Table of density and bulk modulus: crystals of space group Cm

The density and bulk modulus of 8 crystals of space group Cm were computed in VASP at the PBEsol level and are listed here.

```
crystal         density (g/cm³)  bulk modulus (GPa)
NaLiSi4N6                 3.058              174.29
CsPTeH2O3                 3.748               18.63
K4AgAuSbAs                4.416               20.99
Al2Ga3Sb3As2              4.919               58.82
Al2GaCd3As3Se3            5.068               60.75
MgZnCd2Te4                5.277               41.51
BiSb3Te4Se2               6.759               33.81
Bi3SbTe4Se2               7.491               33.09
```

Bi3SbTe4Se2 has the highest density, 7.491 g/cm³, while NaLiSi4N6 has the lowest, 3.058 g/cm³. No clear link between the bulk modulus and the density appears in these data. A mean density of 6.439 g/cm³ holds for the 3 crystals that contain selenium. The remaining ones average 4.284 g/cm³.